This table contains calculated density of states near the Fermi level and maximum atomic spin moment for 7 point defects in crystals that contain oxygen. Method: WC. Code: GPAW. Before the calculations reported here, each structure was relaxed using PBEsol.

```
crystal,crystal structure,defect,DOS within 0.4 eV of the Fermi level (states/eV per atom),max. spin moment of an atom (μB)
Ba2NbFeO6,P4/mmm,25% La,0.267,3.280
SrLiFeO3,P2/m,16.7% F,0.339,2.222
TiFe2BiO6,R3,"Pb-doped, cell of 40 atoms",0.343,3.791
CoCuO4,Cmmm,"Au-doped, cell of 24 atoms",0.681,0.892
GeFe2O4,spinel,"Ge vacancy, cell of 27 atoms",0.687,3.550
Fe3O4,Fd-3m,"Mn-doped, cell of 28 atoms",0.819,3.971
CoO,R-3m,"Co vacancy, cell of 27 atoms",0.883,2.312
```

Of the crystals listed, the Co vacancy in CoO has the highest density of states near the Fermi level (0.883 states/eV per atom) and Ba2NbFeO6 with 25% La the lowest (0.267 states/eV per atom). The density of states near the Fermi level does not follow the maximum atomic spin moment in any consistent way here.